15 point defects in crystals that contain titanium, each with its substitution energy and density of states near the Fermi level. The numbers come from my PBEsol calculations in Quantum ESPRESSO.

| crystal | crystal structure | defect | substitution energy (eV) | DOS within 0.4 eV of the Fermi level (states/eV per atom) |
|---|---|---|---|---|
| Ti | fcc | Mn-doped, cell of 27 atoms | 0.4 | 1.62 |
| TiW2 | CdI2 type | Nb-doped, cell of 27 atoms | 0.1 | 0.86 |
| Ti3Co3Si2Ge | P-6 | Sb-doped, cell of 27 atoms | 1.6 | 0.77 |
| Ti2Ag | I4/mmm | Pt-doped, cell of 27 atoms | −1.6 | 0.73 |
| TiIr3 | Cu3Au type | Nb-doped, cell of 32 atoms | 0.3 | 0.69 |
| Ti2MoCN2 | P-6m2 | O-doped, cell of 24 atoms | −1.1 | 0.59 |
| BaTi2As2O | P4/mmm | Hf-doped, cell of 24 atoms | 0.0 | 0.58 |
| Ti2TaAl5 | P4/mmm | Nb-doped, cell of 32 atoms | −0.2 | 0.51 |
| TiN | rock salt | Rh-doped, cell of 32 atoms | 6.0 | 0.46 |
| HfTi2CN2 | P3m1 | W-doped, cell of 24 atoms | 2.4 | 0.36 |
| Hf2TiN3 | I4/mmm | Nb-doped, cell of 30 atoms | 1.4 | 0.35 |
| HfTi2N3 | P-3m1 | C-doped, cell of 24 atoms | 1.7 | 0.34 |
| TiW3C2N2 | P3m1 | B-doped, cell of 32 atoms | −0.3 | 0.29 |
| HfTiC2 | P4/mmm | F-doped, cell of 32 atoms | −3.7 | 0.23 |
| Sr2TiNbO6 | I4/m | K-doped, cell of 30 atoms | 1.6 | 0.18 |

The density of states near the Fermi level and the substitution energy show no clear connection here. The substitution energy is highest for Rh-doped TiN, with 6.0 eV, and lowest for F-doped HfTiC2, with −3.7 eV.

All defects here are neutral. Their energies refer to exchange of atoms with the pure elements.